Point defects in crystals that contain zinc compared by distance to the site's neighbours, maximum gap near the Fermi level and change in volume per atom

The distance to the site's neighbours, maximum gap near the Fermi level and change in volume per atom listed here for 9 point defects in crystals that contain zinc are calculated values (WC, SIESTA 5.4.2).

| crystal | crystal structure | defect | mean distance to neighbours (Å) | max. gap near the Fermi level (eV) | change in volume (%) |
|---|---|---|---|---|---|
| ZnCd4Se5 | I-4m2 | 4% P | 2.477 | 0.62 | -0.600 |
| Mg3Zn2O5 | Immm | 10% As | 2.525 | 0.92 | 13.239 |
| Zn5TeSe2S2 | I-4m2 | 20% Al | 2.358 | 1.00 | 2.467 |
| Zn4SeS3 | Pm | 12.5% Ga | 2.496 | 1.16 | 2.894 |
| Zn2CdS3 | P3m1 | Sb-doped, cell of 24 atoms | 2.704 | 1.26 | 1.371 |
| ZnSnO3 | R-3 | 12.5% Ta | 2.012 | 1.34 | 0.537 |
| MgZnO2 | Pmc2_1 | 25% Ga | 1.931 | 1.69 | 2.210 |
| ZnO | zinc blende | 12.5% H | 1.993 | 1.75 | 0.389 |
| ZnCdC2O6 | R-3 | 12.5% Ga | 1.802 | 2.98 | 2.464 |

- Crystals with a larger maximum gap near the Fermi level tend to have a smaller distance to the site's neighbours.
- The tendency fails for Sb-doped Zn2CdS3 compared with ZnCd4Se5 with 4% P. Its maximum gap near the Fermi level is larger (1.26 eV against 0.62 eV), but its distance to the site's neighbours is larger (2.704 Å against 2.477 Å).
- The largest maximum gap near the Fermi level belongs to ZnCdC2O6 with 12.5% Ga, at 2.98 eV, and the smallest maximum gap near the Fermi level to ZnCd4Se5 with 4% P, at 0.62 eV.